For 8 crystals of space group I4/mmm, the table gives the maximum atomic spin moments that r2SCAN calculations in VASP yield. A relaxation with PBE+U precedes these calculations and supplies the structures. Unlike the other columns, the mean atomic mass comes from the formula alone, not from the calculations.

| crystal | mean atomic mass (u) | max. spin moment of an atom (μB) |
|---|---|---|
| Ca5Cr2BiO10 | 37.41 | 2.28 |
| CaV2Ag2O7 | 39.14 | 0.00 |
| Sr3Co2O5F2 | 41.56 | 2.79 |
| Sr3Fe2O6 | 42.78 | 3.87 |
| Ba2Sr2Mn3O10 | 45.57 | 2.94 |
| Sr5Mn2InO10 | 45.71 | 3.29 |
| Lu4Mn3O10 | 60.28 | 3.94 |
| Mn2Pb5BiO10 | 84.16 | 3.40 |

Of all entries, Lu4Mn3O10 has the largest maximum atomic spin moment, at 3.94 μB, and CaV2Ag2O7 the smallest maximum atomic spin moment, at 0.00 μB. In most cases, a crystal with a larger maximum atomic spin moment also shows a higher mean atomic mass.

Compare Sr3Fe2O6 with Sr5Mn2InO10: the maximum atomic spin moment is 3.87 μB for Sr3Fe2O6 and 3.29 μB for Sr5Mn2InO10, while the mean atomic mass is 42.78 u and 45.71 u. So the crystal with the larger maximum atomic spin moment here has the lower mean atomic mass. The mean maximum atomic spin moment is 3.39 μB among the 4 crystals that contain manganese, compared with 2.23 μB among the others.